## The minimum direct gap, ionisation energy and electron affinity of films with (110) faces

The table below lists the calculated minimum direct gap, ionisation energy and electron affinity of 8 films with (110) faces, obtained with PBE+D4 in CP2K. All calculations start from structures that had already been relaxed with PBEsol.

| crystal | crystal structure | film | minimum direct gap (eV) | ionisation energy (eV) | electron affinity (eV) |
|---|---|---|---|---|---|
| GaB2As3(110) | Cmc2_1 | 10.7 Å | 1.534 | 4.691 | 3.82 |
| InAs(110) | zinc blende | 8.6 Å | 0.877 | 4.886 | 4.01 |
| ZnCdTe2(110) | I-42d | 8.9 Å | 1.716 | 4.894 | 3.18 |
| AlSb(110) | zinc blende | 17.4 Å | 1.278 | 4.920 | 4.26 |
| AlCuTe2(110) | I-42d | 8.5 Å | 1.181 | 4.981 | 4.12 |
| InP(110) | zinc blende | 18.7 Å | 1.001 | 5.285 | 4.28 |
| GaP(110) | zinc blende | 5.8 Å | 0.851 | 5.382 | 5.02 |
| NaCl(110) | rock salt | 21.8 Å | 4.362 | 6.265 | 1.90 |

The largest minimum direct gap in the table belongs to NaCl(110) (4.362 eV), and the smallest to GaP(110) (0.851 eV). Broadly, crystals with a larger minimum direct gap tend to have a smaller electron affinity. Not every crystal follows this pattern. Compare AlSb(110) and InAs(110), whose minimum direct gap values are 1.278 eV and 0.877 eV, respectively. Although the minimum direct gap of AlSb(110) is larger, its electron affinity (4.26 eV) is larger than that of InAs(110) (4.01 eV).